### Films that contain oxygen and their calculated electron affinity, band gap and ionisation energy

For 14 films that contain oxygen, we calculated the electron affinity, band gap and ionisation energy with PW91, using VASP 6.6.1, and collect the results in the following table. We did not relax the structures again. They had already been relaxed with PBE.

| crystal | crystal structure | film | electron affinity (eV) | band gap (eV) | ionisation energy (eV) |
|---|---|---|---|---|---|
| Ag2O3(010) | Fdd2 | 9.7 Å | 6.50 | 0.190 | 6.69 |
| MgCdO2(110) | P4/mmm | 4.6 Å | 3.87 | 0.489 | 4.36 |
| TaNO(010) | P2_1/c | 10.1 Å | 2.63 | 0.666 | 3.30 |
| Ta2O5(010) | Cmmm | 19.7 Å | 4.74 | 0.939 | 5.68 |
| TiO2(001) | rutile | 4.5 Å | 4.18 | 1.309 | 5.49 |
| GeO2(001) | P4_12_12 | 9.1 Å | 6.25 | 1.895 | 8.14 |
| Ba2LaNbO6(010) | C2/m | 9.2 Å | 3.00 | 2.030 | 5.03 |
| Li2TaSbO6(11-20) | R-3 | 5.2 Å | 4.19 | 2.503 | 6.69 |
| SiGeO4(100) | Cmmm | 12.3 Å | 5.53 | 2.573 | 8.10 |
| NbBO4(110) | I4_1/amd | 8.9 Å | 5.32 | 2.612 | 7.94 |
| LaTi2TaO8(100) | I-4m2 | 10.6 Å | 4.10 | 2.682 | 6.78 |
| ZrO2(110) | I4_1/amd | 7.1 Å | 2.73 | 3.230 | 5.96 |
| SiO2(001) | P4_12_12 | 7.1 Å | 4.73 | 3.476 | 8.20 |
| HfO2(001) | I4_1/amd | 5.3 Å | 2.15 | 3.761 | 5.91 |

The electron affinity is largest for Ag2O3(010) (6.50 eV) and smallest for HfO2(001) (2.15 eV). Looking down the table, one sees that the electron affinity mostly follows the ionisation energy: crystals with a higher ionisation energy usually have a larger electron affinity. A comparison of SiO2(001) with Ag2O3(010) runs against this tendency: SiO2(001) has a higher ionisation energy (8.20 eV against 6.69 eV), and yet its electron affinity, 4.73 eV, is smaller than the 6.50 eV of Ag2O3(010). Ag2O3(010) and LaTi2TaO8(100) have nearly the same ionisation energy (6.69 eV and 6.78 eV), but their electron affinity differs clearly: 6.50 eV for Ag2O3(010) and 4.10 eV for LaTi2TaO8(100).